The table lists bulk modulus, Young's modulus, elastic constant C33 and lattice parameter a for 11 crystals of space group I-42m that contain arsenic. All values were calculated with PET-OMAD-S in UPET. Some of these crystals exist only on paper. Calculations like these cannot show whether all of them can be made.

| crystal | bulk modulus (GPa) | Young's modulus (GPa) | C33 (GPa) | a (Å) |
|---|---|---|---|---|
| Al4AsP3 | 78.53 | 104.4 | 115 | 5.5199 |
| Al4SbAsP2 | 69.42 | 92.8 | 101 | 5.6879 |
| Al4SbAs2P | 65.75 | 91.4 | 98 | 5.7434 |
| Ga4SbAs2P | 63.04 | 96.3 | 96 | 5.7212 |
| In4AsP3 | 61.92 | 77.8 | 88 | 5.9322 |
| Ag3AsS4 | 61.65 | 36.8 | 72 | 5.6377 |
| AlGa2InAs4 | 61.11 | 81.5 | 90 | 5.7710 |
| In4As3P | 55.44 | 69.4 | 78 | 6.0381 |
| Al4Sb3As | 54.50 | 77.4 | 81 | 6.0355 |
| In4SbAsP2 | 53.63 | 66.3 | 76 | 6.0818 |
| In4SbAs3 | 50.85 | 63.2 | 72 | 6.1993 |

For Al4AsP3 the bulk modulus is 78.53 GPa, the highest value here. For In4SbAs3 it is 50.85 GPa, the lowest value. Where the lattice parameter a is larger, the bulk modulus is mostly lower. Compare Al4SbAs2P with Ag3AsS4. The lattice parameter a is 5.7434 Å for Al4SbAs2P and 5.6377 Å for Ag3AsS4. The bulk modulus is 65.75 GPa for Al4SbAs2P and 61.65 GPa for Ag3AsS4, so Al4SbAs2P has the higher bulk modulus despite its larger lattice parameter a. Of the crystals listed, 5 contain indium. Their mean bulk modulus is 56.59 GPa, against 65.48 GPa for the others.